This table contains 8 crystals that contain oxygen. For each, the minimum direct gap and effective electron mass were calculated with LDA in CP2K 2026.2. Structural relaxation was done in advance, with HSE06.

```
crystal              minimum direct gap (eV)  electron mass (mₑ)
La2ScGaO6 (C2/m)                        4.14                 0.8
La2ScInO6 (R-3)                         4.49                 0.9
La2ScInO6 (C2/m)                        4.20                 0.9
Na2InH4IO4 (P4/nmm)                     3.01                 0.4
Na2InH4O4F (P4/nmm)                     3.06                 0.5
Zn2GaNO2 (Cmc2_1)                       1.07                 0.1
La2ScInO6 (P2_1/c)                      3.53                 0.6
Bi2SeO6 (Ccce)                          2.06                 0.4
```

The minimum direct gap ranges from 1.07 eV for Zn2GaNO2 to 4.49 eV for La2ScInO6 (R-3). As a tendency, the crystals with the larger minimum direct gaps also have the larger effective electron masses.